### The Debye temperature, longitudinal speed of sound, mean nearest-neighbour distance and lattice parameter b of crystals of space group Cmm2 that contain tin

This table gives calculated values of the Debye temperature, longitudinal speed of sound, mean nearest-neighbour distance and lattice parameter b for 8 crystals of space group Cmm2 that contain tin. The calculations were carried out with PET-OMAD-S in UPET.

| crystal | elastic Debye temperature (K) | longitudinal speed of sound (km/s) | mean nearest-neighbour distance (Å) | b (Å) |
|---|---|---|---|---|
| Si5Sn2Pb | 268.7 | 4.500 | 2.4801 | 8.341 |
| Si4GeSn3 | 290.1 | 4.756 | 2.4785 | 8.319 |
| Ti4PdPt3Si2Sn2 | 332.5 | 5.072 | 2.5662 | 8.465 |
| Si5GeSn2 | 338.8 | 5.363 | 2.4373 | 8.097 |
| YNb5VSn6 | 358.6 | 5.111 | 2.8687 | 9.810 |
| YNbV5Sn6 | 397.3 | 5.389 | 2.7823 | 9.517 |
| Si5Sn2C | 403.1 | 6.030 | 2.2007 | 7.711 |
| Si3Ge2SnC2 | 414.5 | 5.900 | 2.0844 | 7.828 |

The largest mean nearest-neighbour distance in the table belongs to YNb5VSn6 (2.8687 Å), while Si3Ge2SnC2 has the smallest (2.0844 Å). In general, the lattice parameter b is larger where the mean nearest-neighbour distance is larger, with some exceptions. A case that does not fit is that of Si5Sn2C and Si3Ge2SnC2. The mean nearest-neighbour distance is 2.2007 Å for Si5Sn2C and 2.0844 Å for Si3Ge2SnC2, and the lattice parameter b is 7.711 Å and 7.828 Å, so the crystal with the larger mean nearest-neighbour distance here has the smaller lattice parameter b.